The table lists the band gap and formation energy of 11 crystals that contain tin, calculated with PBEsol in Quantum ESPRESSO 7.5. The column of mean atomic mass follows from composition alone.

| crystal | structure | band gap (eV) | mean atomic mass (u) | formation energy (eV/atom) |
|---|---|---|---|---|
| Ti4AlSnC2 | P-6m2 | 0.00 | 45.1 | −0.80 |
| GaGe2Sn | Pmm2 | 0.00 | 83.4 | 0.13 |
| HfSnO4 | Pmmn | 1.91 | 60.2 | −2.61 |
| Hf2SiSnO8 | Imm2 | 2.52 | 52.6 | −2.80 |
| Si6GeSn4C | Pc | 0.00 | 60.7 | 0.20 |
| SnF2 | fluorite | 3.17 | 52.2 | −2.22 |
| Sn2Pb3Te4Se | R3m | 0.15 | 144.8 | −0.37 |
| Ge4Sn3Te3Se4 | R3m | 0.20 | 96.1 | −0.25 |
| TiSn3S8 | R-3m | 0.43 | 55.0 | −0.61 |
| K2SnCl6 | P4/mnc | 2.65 | 45.5 | −1.53 |
| Hf3Sn3N8 | Imm2 | 1.13 | 71.7 | −0.81 |

For the 3 crystals that contain germanium, the mean band gap is 0.07 eV. For the remaining crystals it is 1.49 eV. Crystals with a higher formation energy tend to have a smaller band gap.

The tendency does not hold for Ge4Sn3Te3Se4 and Ti4AlSnC2. The formation energy of Ge4Sn3Te3Se4 is higher, −0.25 eV/atom against −0.80 eV/atom, but its band gap, 0.20 eV, is larger than that of Ti4AlSnC2, 0.00 eV. One more deviation occurs between SnF2 and Hf2SiSnO8. Despite the higher formation energy of SnF2 (−2.22 eV/atom, compared with −2.80 eV/atom for Hf2SiSnO8), its band gap is larger: 3.17 eV against 2.52 eV.